Here we collect calculated values of the Poisson's ratio and elastic constant C44 for 11 crystals that contain gold. Every value comes from EAM calculations run in LAMMPS.

| crystal | structure | Poisson's ratio | C44 (GPa) |
|---|---|---|---|
| AgAu4 | R-3m | 0.407 | 25 |
| Cu3Au5 | I4/mmm | 0.404 | 68 |
| Ag2Au5 | R-3m | 0.402 | 26 |
| AuPd | P4/mmm | 0.401 | 56 |
| Ni2AuPd | I-4m2 | 0.384 | 57 |
| FeNi2Au | R-3m | 0.378 | 37 |
| Fe2Ni3Au3 | P-4m2 | 0.376 | 58 |
| Ag3Au2 | R-3m | 0.376 | 27 |
| FeNiAu2 | P4/mmm | 0.376 | 65 |
| AlCuAu2 | I-4m2 | 0.372 | 52 |
| Ag4Au | R-3m | 0.369 | 26 |

The Poisson's ratio and the elastic constant C44 show no obvious connection across these crystals. The Poisson's ratio hardly separates Ag2Au5 (0.402) from AuPd (0.401). The elastic constant C44, by contrast, does: 26 GPa against 56 GPa. The highest elastic constant C44 in the table belongs to Cu3Au5, at 68 GPa, and the lowest to AgAu4, at 25 GPa.